Table of density, bulk modulus and minimum optical phonon frequency for crystals that contain cadmium

This table contains calculated density, bulk modulus and minimum optical phonon frequency for 11 crystals that contain cadmium. Method: SevenNet-0. Code: SevenNet 0.13.0.

```
crystal              density (g/cm³)  bulk modulus (GPa)  min. optical phonon at Γ (cm⁻¹)
Ga2Cd3O6 (R3m)                  6.25               117.1                             28.4
MgZn5Cd2Te8 (P3m1)              5.21                40.0                             14.4
ZnCd4O5 (R-3m)                  7.63               142.4                             51.5
Zn5CdSe3S3 (Cm)                 4.67                59.5                             53.9
V3CdN (Pm-3m)                   7.31               211.5                             80.8
MgCd3Se2S2 (Amm2)               4.44                46.4                             36.5
Mg3CdN (Pm-3m)                  3.85                63.8                             97.3
ZnCd2HgSe4 (P3m1)               5.86                45.4                             23.8
GdCd2 (cubic Laves)             8.53                43.7                             30.3
MgZnCd2S4 (R3m)                 3.85                56.0                             37.9
Mg2Cd2TeSe3 (P3m1)              4.39                41.7                             29.6
```

No crystal in the table exceeds V3CdN in bulk modulus (211.5 GPa), and none falls below MgZn5Cd2Te8 (40.0 GPa). Crystals with a higher bulk modulus tend to have a higher minimum optical phonon frequency. The trend does not hold for Ga2Cd3O6 relative to MgCd3Se2S2: bulk modulus 117.1 GPa against 46.4 GPa, minimum optical phonon frequency 28.4 cm⁻¹ against 36.5 cm⁻¹. The crystal with the higher bulk modulus thus has the lower minimum optical phonon frequency.